Calculated elastic constant C33, elastic constant C11 and elastic constant C13 of crystals that contain lithium

Each row of the table is one of 13 crystals that contain lithium, with its elastic constant C33, elastic constant C11 and elastic constant C13 as obtained from SevenNet-0+D3(BJ) calculations in SevenNet.

| crystal | structure | C33 (GPa) | C11 (GPa) | C13 (GPa) |
|---|---|---|---|---|
| LiSn2BiO6 | P4/mmm | 317.2 | 290 | 99 |
| LiTi2BiO6 | P4/mmm | 300.9 | 325 | 125 |
| LiTaO2 | P6_3/mmc | 255.0 | 317 | 92 |
| LiTa2AuO6 | R3 | 205.2 | 172 | 84 |
| LiNbO3 | R3c | 193.4 | 171 | 67 |
| KLiNb2O6 | R3 | 183.8 | 135 | 44 |
| KLiBi2O6 | R3 | 140.8 | 146 | 56 |
| NaLiBi2O6 | R32 | 123.9 | 178 | 65 |
| LiBiO3 | R-3 | 93.6 | 155 | 31 |
| BaLiGaF6 | P-31c | 79.4 | 75 | 37 |
| Li3Cl2F | I4/mmm | 49.1 | 78 | 18 |
| Li2GePbTe4 | I-4 | 35.4 | 27 | 24 |
| Li3PSe4 | I-42m | 25.8 | 36 | 25 |

The elastic constant C13 mostly follows the elastic constant C33, so that a higher elastic constant C33 tends to come with a higher elastic constant C13. One exception is KLiNb2O6 compared with NaLiBi2O6: its elastic constant C33 is higher, 183.8 GPa against 123.9 GPa, but its elastic constant C13 of 44 GPa is lower than the 65 GPa of NaLiBi2O6. Likewise, Li3Cl2F has a higher elastic constant C33 than Li3PSe4 (49.1 GPa and 25.8 GPa), while its elastic constant C13 is lower than that of Li3PSe4 (18 GPa and 25 GPa). Of the crystals in the table, LiTi2BiO6 has the highest elastic constant C13, at 125 GPa, and Li3Cl2F has the lowest, at 18 GPa. Taken together, the 9 crystals in the table that contain oxygen have a mean elastic constant C13 of 74 GPa. For the other crystals, the mean is 26 GPa.